## Estimated Vickers hardness, formation energy and Debye temperature in crystals of space group Pm that contain antimony

None of the numbers in this table were measured. They are the estimated Vickers hardness, formation energy and Debye temperature of 12 crystals of space group Pm that contain antimony, computed with PET-MAD-S 1.6 in UPET.

```
crystal,estimated Vickers hardness (GPa),formation energy (eV/atom),elastic Debye temperature (K)
Al5Ga2InSb2As6,5.2,-0.44,314.08
Al2In2Sb2AsP,4.1,-0.31,261.68
AlInSbP,4.2,-0.31,276.32
Al3GaSb2As2,5.0,-0.38,309.09
Al5Ga3Sb4As4,5.0,-0.35,302.73
Ga2In2SbAs2P,4.7,-0.33,270.47
Al2GaIn2Sb3As2,4.1,-0.31,252.23
Ga3In3Sb5P,3.8,-0.24,229.78
Ga3InSb4,4.2,-0.21,235.99
Al3GaSb4,4.2,-0.25,268.07
AlGaIn2SbAs3,4.4,-0.35,263.33
Ga2In2SbP3,4.9,-0.29,292.52
```

Crystals with a higher formation energy tend to have a lower Debye temperature. The tendency does not hold everywhere. Compared with AlGaIn2SbAs3, Ga2In2SbP3 has a higher formation energy (−0.29 eV/atom against −0.35 eV/atom) but a higher Debye temperature (292.52 K against 263.33 K). The formation energy ranges from −0.44 eV/atom for Al5Ga2InSb2As6 up to −0.21 eV/atom for Ga3InSb4. Of the crystals in the table, 7 contain arsenic. Their mean formation energy is −0.35 eV/atom, against −0.26 eV/atom for the others. These results say nothing about whether each crystal can be made in practice, and some of the crystals exist only as calculated structures.